Results for crystals of four elements, mean nearest-neighbour distance, effective electron mass, formation energy and density

All 12 crystals of four elements in the table were run through VASP with PBE to obtain their mean nearest-neighbour distance, effective electron mass, formation energy and density.

| crystal | mean nearest-neighbour distance (Å) | electron mass (mₑ) | formation energy (eV/atom) | density (g/cm³) |
|---|---|---|---|---|
| Ca2LaTaO6 (I4/m) | 2.1371 | 0.45 | -3.0112 | 5.57 |
| Li3Al2GaO6 (P31m) | 1.7960 | 0.38 | -2.2872 | 3.14 |
| HfZn2SnO6 (Cm) | 1.9864 | 0.29 | -2.0839 | 6.82 |
| Rb6ScAlO6 (Cm) | 2.2834 | 0.42 | -1.9558 | 3.74 |
| NaScSn2O6 (I-42m) | 2.1324 | 0.32 | -1.9406 | 5.34 |
| AlGa3In4O12 (R3) | 2.0241 | 0.19 | -1.7838 | 6.43 |
| ZnGaTlO4 (R3m) | 2.0269 | 0.11 | -1.2937 | 7.48 |
| NaPb2BiO6 (P4mm) | 2.1678 | 0.30 | -0.9879 | 7.33 |
| Al3GaB2N6 (Cm) | 1.6978 | 0.40 | -0.8389 | 3.54 |
| Bi4PIO4 (C2/m) | 2.4319 | 0.16 | -0.8323 | 8.54 |
| Rb3KPd6Te8 (C2) | 2.9309 | 0.52 | -0.6422 | 5.50 |
| AlB2PN2 (I-4m2) | 1.7784 | 0.36 | -0.5900 | 3.15 |

Range of density: from 3.14 g/cm³ for Li3Al2GaO6 up to 8.54 g/cm³ for Bi4PIO4. Sorting by effective electron mass roughly reverses the order by density, with a larger effective electron mass usually meaning a lower density. Compared with AlB2PN2, Ca2LaTaO6 has a larger effective electron mass, 0.45 mₑ against 0.36 mₑ, and nevertheless a higher density, 5.57 g/cm³ against 3.15 g/cm³. Also off the trend are Rb3KPd6Te8 and Li3Al2GaO6. The effective electron mass of Rb3KPd6Te8 is larger (0.52 mₑ against 0.38 mₑ), while its density is higher than that of Li3Al2GaO6 (5.50 g/cm³ against 3.14 g/cm³). Mean density: 4.00 g/cm³ for the 5 crystals that contain aluminium, 6.65 g/cm³ for all others.